The table below lists the surface energy, work function and mean nearest-neighbour distance of 14 films that contain zirconium, as calculated with PBE in GPAW.

| crystal | crystal structure | film | surface energy (J/m²) | work function (eV) | mean nearest-neighbour distance (Å) |
|---|---|---|---|---|---|
| ZrSnTe(100) | P4/nmm | 8.2 Å | 0.83 | 4.338 | 2.9424 |
| ZrAl3(100) | I4/mmm | 10.0 Å | 1.69 | 4.247 | 2.8375 |
| ZrGa3(100) | I4/mmm | 3.9 Å | 1.41 | 3.871 | 2.6705 |
| Zr2SiGe(010) | P2_1/m | 3.9 Å | 1.70 | 3.878 | 2.6298 |
| ZrMoSi(110) | Fmmm | 6.6 Å | 2.24 | 3.786 | 2.6116 |
| ZrSi(010) | Pnma | 7.6 Å | 1.80 | 3.535 | 2.5576 |
| ZrTiSi2(100) | Pmn2_1 | 7.5 Å | 1.82 | 3.714 | 2.5081 |
| ZrHfNiP(010) | P2_1/m | 5.4 Å | 2.06 | 3.559 | 2.4576 |
| ZrBeSi(11-20) | P6_3/mmc | 5.6 Å | 2.29 | 4.324 | 2.3684 |
| ZrC(001) | rock salt | 18.8 Å | 1.60 | 4.001 | 2.3117 |
| Zr2CN(11-20) | R-3m | 4.9 Å | 3.09 | 3.312 | 2.2491 |
| ZrTa2C3(001) | Immm | 4.8 Å | 3.85 | 4.280 | 2.2157 |
| ZrHf2C3(10-10) | P-3m1 | 8.6 Å | 3.88 | 3.887 | 2.1998 |
| ZrHfO4(010) | Cmmm | 3.5 Å | 1.86 | 5.704 | 2.0605 |

In this set, the surface energy is highest for ZrHf2C3(10-10) and lowest for ZrSnTe(100), with values of 3.88 J/m² and 0.83 J/m². A larger mean nearest-neighbour distance tends to go with a lower surface energy in this table. An exception is found in ZrMoSi(110) and ZrC(001): ZrMoSi(110) has the larger mean nearest-neighbour distance of the two (2.6116 Å against 2.3117 Å), yet its surface energy is higher than that of ZrC(001) (2.24 J/m² against 1.60 J/m²). The tendency is also not followed by ZrBeSi(11-20) and ZrHfO4(010). For ZrBeSi(11-20), the mean nearest-neighbour distance (2.3684 Å) is larger than for ZrHfO4(010) (2.0605 Å), but the surface energy (2.29 J/m²) is higher than for ZrHfO4(010) (1.86 J/m²). A mean surface energy of 3.10 J/m² is found for the 4 crystals that contain carbon, compared with 1.77 J/m² for the rest.